Point defects in crystals that contain oxygen: maximum gap near the Fermi level and maximum atomic spin moment

Here are 15 point defects in crystals that contain oxygen with their maximum gap near the Fermi level and maximum atomic spin moment. The values come from WC calculations run in GPAW 26.7.0. Structural relaxation was done separately, with PBEsol, before any of these values were calculated.

| crystal | crystal structure | defect | max. gap near the Fermi level (eV) | max. spin moment of an atom (μB) |
|---|---|---|---|---|
| HfO2 | P2_1/c | 12.5% N | 3.068 | 0.228 |
| LiAlO2 | R-3m | P-doped, −0.75% biaxial strain in the (0001) plane, cell of 28 atoms | 4.197 | 0.261 |
| InCuO2 | P6_3/mmc | Cu vacancy, cell of 31 atoms | 0.553 | 0.129 |
| MgH2O2 | – | Li-doped, sheet, cell of 35 atoms | 3.291 | 0.066 |
| GaInO3 | R3c | 25% Zn | 1.543 | 0.101 |
| SiGeO4 | P2_1 | Ge vacancy, cell of 23 atoms | 2.541 | 0.582 |
| ScAl2GaO6 | R3 | Sn-doped, cell of 40 atoms | 2.989 | 0.250 |
| Li2H2SeO5 | P2_1 | 5% N | 2.512 | 0.300 |
| Li2ZrTeO6 | R3 | Zr vacancy, cell of 39 atoms | 2.262 | 0.382 |
| Al4Bi2O9 | Pbam | Bi vacancy, cell of 29 atoms | 2.977 | 0.290 |
| AlPO4 | I-4 | P vacancy, −1% biaxial strain in the (001) plane, cell of 47 atoms | 3.394 | 0.756 |
| Li2VAlO4 | Pmmn | Li-on-V antisite, cell of 32 atoms | 1.796 | 1.335 |
| Hf2TiVO8 | Cm | 6.25% N | 1.666 | 0.745 |
| Al2Cd3SnO8 | Cm | Cd vacancy (site 2 of 3), cell of 27 atoms | 0.888 | 0.174 |
| CsAlO2 | Fd-3m | Sn-doped, cell of 32 atoms | 2.777 | 0.161 |

There's no clear trend linking the maximum gap near the Fermi level to the maximum atomic spin moment among these crystals. The P vacancy in AlPO4 and Hf2TiVO8 with 6.25% N are practically tied on maximum atomic spin moment (0.756 μB vs. 0.745 μB), while the maximum gap near the Fermi level differs clearly (3.394 eV vs. 1.666 eV). The largest maximum atomic spin moment here belongs to the Li-on-V antisite in Li2VAlO4, at 1.335 μB. The smallest maximum atomic spin moment belongs to Li-doped MgH2O2, at 0.066 μB.